Films that contain scandium: mean nearest-neighbour distance and surface energy

The table lists the mean nearest-neighbour distance and surface energy of 16 films that contain scandium, calculated with PET-OMat-S in UPET.

```
crystal           crystal structure    film  mean nearest-neighbour distance (Å)  surface energy (J/m²)
Sc2AlN3(10-10)                P-3m1   8.1 Å                                 2.01                    2.8
Y2Sc2InN5(100)                 C2/m  14.4 Å                                 2.22                    2.4
Sc4AlInN6(010)                 C2/m  14.1 Å                                 2.12                    2.4
YSc2N3(010)                    C2/m   4.9 Å                                 2.22                    2.4
ScOs2(10-10)               P6_3/mmc  13.4 Å                                 2.65                    2.3
YScAlN3(100)                   C2/m   9.6 Å                                 2.02                    1.8
ScCoSi(010)                    Pnma   4.0 Å                                 2.30                    1.7
ScN(110)                zinc blende   6.8 Å                                 2.05                    1.5
ScAlN2(11-20)                   R3m   8.1 Å                                 1.92                    1.4
ScNbSi4(110)                   F222   4.2 Å                                 2.51                    1.3
Sc2Sb(101)                   P4/nmm  14.7 Å                                 2.95                    1.3
ScAgGe(10-10)                 P-62m   3.9 Å                                 2.69                    1.2
ScAg(110)                 CsCl type  12.2 Å                                 2.90                    1.0
YScPb(100)                   I4/mmm   9.0 Å                                 3.11                    1.0
ScCuSe2(110)                  I-42d   4.0 Å                                 2.45                    0.2
Sc2GeTe2Se2(010)               Imm2   5.7 Å                                 2.68                    0.1
```

YScPb(100) and ScAlN2(11-20) mark the two ends of the range in mean nearest-neighbour distance, with 3.11 Å and 1.92 Å. For most crystals, the larger the mean nearest-neighbour distance, the lower the surface energy.

The trend does not always hold. Y2Sc2InN5(100) has a larger mean nearest-neighbour distance than ScAlN2(11-20) (2.22 Å against 1.92 Å), yet its surface energy is higher: 2.4 J/m² compared with 1.4 J/m². The tendency likewise fails for Sc2Sb(101) and ScCuSe2(110). With 2.95 Å against 2.45 Å, Sc2Sb(101) has the larger mean nearest-neighbour distance, while its surface energy (1.3 J/m²) is higher than that of ScCuSe2(110) (0.2 J/m²). Sc2AlN3(10-10) and ScN(110) have nearly the same mean nearest-neighbour distance (2.01 Å and 2.05 Å) but clearly different surface energies (2.8 J/m² and 1.5 J/m²).